# Crystals that contain selenium: volume per atom and formation energy

Here we look at 11 crystals that contain selenium. For each one, PBEsol calculations in GPAW gave the volume per atom and formation energy shown in the table.

```
crystal	volume per atom (Å³)	formation energy (eV/atom)
Cd2Sn4Se3S3 (P2/m)	23.681	-0.448
Al4SeC2S (I-4)	15.858	-0.481
AgAsSe2 (R-3m)	20.569	-0.087
Hf3SiSe8 (C2/m)	23.284	-0.895
Cd2TeSe (R-3m)	24.464	-0.347
Sn4Te3Se (C2/m)	29.636	-0.317
ZnPtSeO (R3m)	14.792	-0.438
PdSe2 (Pa-3)	19.434	-0.295
PtGe4Te3Se2 (Cm)	22.632	-0.145
ZnCd4HgTe4Se2 (P3m1)	31.012	-0.374
Ca2Zr2Te3Se3 (Amm2)	30.010	-1.142
```

Knowing the volume per atom of a crystal here tells you little about its formation energy.